Gathered in the table are 12 crystals of two elements, together with their band gaps as calculated with CP2K using PBEsol. The geometries entering these calculations stem from an earlier relaxation with r2SCAN+D3(BJ). Only the mean atomic mass is independent of the calculations, being determined by the formula alone. It is well known that PBEsol tends to give band gaps smaller than those measured.

```
crystal,band gap (eV),mean atomic mass (u)
HfTe5 (Cmcm),0.00,136.08
Te2C (rutile),0.66,89.07
Te2C (R-3c),0.99,89.07
Te2C (Pbcn),0.79,89.07
Se2C (Pbcn),1.98,56.65
Se2C (R-3c),2.09,56.65
Se2C (rutile),2.17,56.65
CS2 (Pnma),2.76,25.38
CS2 (rutile),2.84,25.38
CS2 (R-3c),2.83,25.38
CS2 (Pbcn),2.74,25.38
CO2 (Pbcn),6.81,14.67
```

HfTe5 has the smallest band gap in the table, 0.00 eV, whereas that of CO2, 6.81 eV, is the largest. On the whole, the band gap and the mean atomic mass move in opposite directions: where the band gap is larger, the mean atomic mass is usually lower. A mean band gap of 0.61 eV is found for the 4 crystals that contain tellurium, whereas the others reach an average of 3.03 eV.